Crystals of space group R-3m and their band gaps

We calculated the band gaps of 9 crystals of space group R-3m with G0W0@PBE. The runs were done in VASP. The table shows the results. The crystal structures were relaxed beforehand with a different method, PBEsol. The column for mean atomic mass follows directly from each formula.

| crystal | mean atomic mass (u) | band gap (eV) |
|---|---|---|
| Na2HCl | 21 | 6.52 |
| NaAgCl2 | 50 | 4.45 |
| KYS2 | 48 | 3.74 |
| RbYS2 | 60 | 3.68 |
| NaYS2 | 44 | 3.66 |
| LiYS2 | 40 | 3.08 |
| CaPbS2 | 78 | 2.45 |
| LiInSe2 | 70 | 1.57 |
| NaTlO2 | 65 | 1.53 |

The mean atomic mass and the band gap tend to move in opposite directions. A higher mean atomic mass mostly goes with a smaller band gap. Compare NaAgCl2 and LiYS2. NaAgCl2 has a higher mean atomic mass, 50 u against 40 u. Yet its band gap is larger, 4.45 eV against 3.08 eV. The band gap is largest for Na2HCl (6.52 eV) and smallest for NaTlO2 (1.53 eV). Consider LiYS2 3.08 eV, NaYS2 3.66 eV, KYS2 3.74 eV, RbYS2 3.68 eV. One element goes down a group from each crystal to the next. The band gap does not change in one direction.